Data set on films that contain arsenic, with surface energy and mean nearest-neighbour distance

For 12 films that contain arsenic, surface energy and mean nearest-neighbour distance were calculated with PBEsol in the unnamed code and are given in the table.

```
crystal          crystal structure    film  surface energy (J/m²)  mean nearest-neighbour distance (Å)
CoAs2O6(11-20)               P-31m   9.6 Å                   1.17                               1.8234
AlB2AsP2(11-20)               P3m1   8.3 Å                   0.79                               2.0481
Al3AsP2(010)                  Imm2  11.7 Å                   0.99                               2.3602
NiRhAs(100)                 P4/nmm   3.6 Å                   1.65                               2.3867
RuAs2(010)                    Pnnm   9.3 Å                   1.61                               2.3946
EuFe2As2(101)               I4/mmm   7.4 Å                   1.52                               2.4112
Hf3As2S3(10-10)              P-62m  12.3 Å                   1.53                               2.4660
AlInAs2(11-20)                 R3m   6.2 Å                   0.68                               2.4902
MoAs2(010)                    C2/m   6.6 Å                   1.63                               2.5325
HfMoAs4(010)                    Cm  10.1 Å                   1.65                               2.5513
RbCd4As3(11-20)               R-3m  11.2 Å                   0.42                               2.7548
InBiSbAs(11-20)                R3m   6.2 Å                   0.44                               2.8300
```

Sorting by surface energy gave no clear order in mean nearest-neighbour distance. A mean surface energy of 0.82 J/m² was found for the 3 crystals that contain aluminium, and of 1.29 J/m² for the others.